**Outward shift of the neighbours, maximum shift of a host atom and gap between filled and empty levels across a set of point defects in crystals that contain molybdenum**

For 15 point defects in crystals that contain molybdenum, the table gives outward shift of the neighbours, maximum shift of a host atom and gap between filled and empty levels as calculated with r2SCAN+D3(BJ) in VASP.

\begin{tabular}{lrrrrr}
\hline
crystal & crystal structure & defect & mean outward shift of neighbours (Å) & max. shift of a host atom (Å) & gap between filled and empty levels (eV) \\
\hline
WMoSe3S & P3m1 & S-on-W antisite, cell of 24 atoms & 0.04 & 0.18 & 0.06 \\
Mo2TeS3 & P3m1 & S vacancy (site 3 of 3), cell of 23 atoms & -0.03 & 0.04 & 0.00 \\
WMo3Se2S6 & Pmm2 & S-on-Mo antisite (next to 2 S and 4 Se), cell of 24 atoms & 0.04 & 0.12 & 0.00 \\
WMoSe4 & P-3m1 & Se-on-Mo antisite, cell of 36 atoms & 0.16 & 0.20 & 0.00 \\
WMoTeS3 & P3m1 & Te-on-Mo antisite, cell of 24 atoms & 0.22 & 0.28 & 0.00 \\
W2Mo2Se3S5 & P3m1 & W vacancy (next to 6 S), cell of 35 atoms & 0.03 & 0.31 & 0.00 \\
WMoTe2SeS & Cm & Se-on-S antisite (site 1 of 2), cell of 24 atoms & 0.03 & 0.03 & 0.80 \\
W2Mo2Se7S & P3m1 & Se vacancy (site 1 of 7), cell of 35 atoms & -0.08 & 0.09 & 0.61 \\
WMo3Se4S4 & P3m1 & Mo vacancy (site 3 of 3), cell of 35 atoms & 0.04 & 0.20 & 0.00 \\
Mo4Te3SeS4 & P3m1 & S vacancy (site 2 of 4), cell of 35 atoms & 0.05 & 0.15 & 0.00 \\
Mo4Te2Se3S3 & Pm & Te vacancy (site 1 of 2), cell of 23 atoms & -0.07 & 0.10 & 0.29 \\
Mo2TeSeS2 & P3m1 & Se-on-Mo antisite (next to 3 S and 3 Te), cell of 24 atoms & 0.15 & 0.21 & 0.00 \\
Mo4Se7S & P3m1 & Se vacancy (site 1 of 7), cell of 35 atoms & -0.03 & 0.05 & 0.39 \\
WMoSeS3 & P3m1 & Se-on-Mo antisite (next to 6 S), cell of 36 atoms & 0.13 & 0.17 & 0.00 \\
Mo2Se3S & P-6m2 & Se-on-Mo antisite (site 2 of 3), cell of 36 atoms & 0.20 & 0.26 & 0.00 \\
\hline
\end{tabular}

Of the crystals in the table, the W vacancy in W2Mo2Se3S5 has the largest maximum shift of a host atom, 0.31 Å, and the Se-on-S antisite in WMoTe2SeS the smallest maximum shift of a host atom, 0.03 Å. On the whole, the crystals with a larger maximum shift of a host atom are also those with a larger outward shift of the neighbours, with some exceptions. The W vacancy in W2Mo2Se3S5 runs against this: its maximum shift of a host atom is larger than that of the Se-on-Mo antisite in WMoSeS3 (0.31 Å against 0.17 Å), yet its outward shift of the neighbours, 0.03 Å, is smaller than the 0.13 Å of the Se-on-Mo antisite in WMoSeS3.